Using PBEsol in VASP, we calculated the mean nearest-neighbour distance, density and formation energy of 10 crystals that contain aluminium, and the results are collected in the table below. The mean atomic mass needs no calculation of this kind, as it follows from the formula alone. These results do not reveal whether each crystal can be produced in practice. A few of them exist only on paper.

| crystal | mean nearest-neighbour distance (Å) | mean atomic mass (u) | density (g/cm³) | formation energy (eV/atom) |
|---|---|---|---|---|
| Al5Si (C2/m) | 2.7803 | 27.17 | 2.86 | 0.04 |
| GaAlN2 (P-4m2) | 1.9083 | 31.18 | 4.74 | -1.06 |
| Al5Cu (Pmmn) | 2.6752 | 33.08 | 3.57 | 0.01 |
| Al5Cu (Amm2) | 2.7168 | 33.08 | 3.59 | 0.02 |
| V4AlN3 (P6_3/mmc) | 2.0814 | 34.10 | 5.60 | -1.06 |
| Al5As2P2N (R3m) | 2.2483 | 36.07 | 3.11 | -0.47 |
| YAl4In3O12 (R3) | 1.9742 | 36.66 | 5.66 | -2.55 |
| Al4TeSeO4 (Cmmm) | 2.1477 | 37.85 | 4.87 | -1.84 |
| Al5GaAs3P3 (P3m1) | 2.3941 | 43.53 | 3.34 | -0.47 |
| AlCu3 (I4/mmm) | 2.5523 | 54.41 | 7.54 | -0.20 |

Al5Si has the largest mean nearest-neighbour distance in the table, 2.7803 Å, and GaAlN2 the smallest mean nearest-neighbour distance, 1.9083 Å. Where the mean nearest-neighbour distance is larger, the formation energy is usually higher as well. The comparison of Al4TeSeO4 with GaAlN2 goes against the trend. With 2.1477 Å to 1.9083 Å, Al4TeSeO4 has the larger mean nearest-neighbour distance, but with -1.84 eV/atom to -1.06 eV/atom, its formation energy is the lower of the two.